The effective hole mass, volume per atom and band gap of crystals that contain gallium

This table gives 6 crystals that contain gallium and their effective hole mass, volume per atom and band gap. All values come from HSE06+D3(BJ) calculations run in the unnamed plane-wave code.

| crystal | hole mass (mₑ) | volume per atom (Å³) | band gap (eV) |
|---|---|---|---|
| GaInSeS2 (Cmc2_1) | 0.7 | 22.4 | 2.44 |
| Ga2Se3S2 (Cm) | 0.3 | 22.2 | 1.58 |
| Ga2Se2S3 (C2/m) | 0.3 | 21.6 | 1.64 |
| Ga4SeS3 (Cm) | 0.4 | 21.5 | 2.03 |
| Ga2SeS4 (C2/m) | 0.7 | 21.0 | 2.26 |
| Ga2S5 (C2/m) | 0.5 | 20.3 | 2.11 |

Most crystals with a larger band gap also show a larger effective hole mass.